The table below lists the work function and density of states near the Fermi level of 8 films that contain molybdenum, as I calculated them with vdW-DF-cx in SIESTA 5.4.2. Before the calculations, the crystal structures had been relaxed with PBE.

| crystal | crystal structure | film | work function (eV) | DOS within 0.2 eV of the Fermi level (states/eV per atom) |
|---|---|---|---|---|
| VMo4(010) | Fmmm | 6.7 Å | 4.50 | 1.17 |
| W3MoSi8(010) | Cmmm | 11.8 Å | 4.48 | 0.46 |
| TiMoSi2Ge2(100) | C2 | 8.4 Å | 4.34 | 0.54 |
| Al4RuMo(100) | Cmmm | 4.5 Å | 4.28 | 0.92 |
| MoN(11-20) | P6_3/mmc | 5.7 Å | 4.13 | 0.59 |
| TiMoN2(10-10) | P-3m1 | 9.9 Å | 4.09 | 0.44 |
| WMo(100) | Cmmm | 6.3 Å | 3.51 | 1.24 |
| WMoC(010) | P2_12_12 | 7.8 Å | 3.48 | 0.67 |

I see no clear relation between the density of states near the Fermi level and the work function in this table. A mean work function of 3.82 eV is found for the 3 crystals that contain tungsten, against 4.27 eV for the remaining ones.